# The formation energy and mean nearest-neighbour distance of crystals that contain silicon

We look at the formation energy and mean nearest-neighbour distance of 9 crystals that contain silicon. The numbers are calculated, not measured. The method is vdW-DF2, and the program is VASP.

```
crystal	structure	formation energy (eV/atom)	mean nearest-neighbour distance (Å)
Si7PbC8	F-43m	0.075	1.938
HfSiC2	P-4m2	-0.115	2.038
BaSiF6	R-3m	-3.715	1.871
Si7SnC8	F-43m	-0.051	1.932
ZrSiC2	P-4m2	-0.065	2.044
Si7GeC8	F-43m	-0.169	1.920
Be2Si	antifluorite	0.286	2.302
Mg2Si	antifluorite	-0.193	2.771
TiSiC2	P-4m2	-0.186	1.976
```

The mean nearest-neighbour distance and the formation energy show no clear relation in this table. The series TiSiC2 1.976 Å, ZrSiC2 2.044 Å, HfSiC2 2.038 Å replaces one element by the next one down its group. The mean nearest-neighbour distance shows no steady trend along it.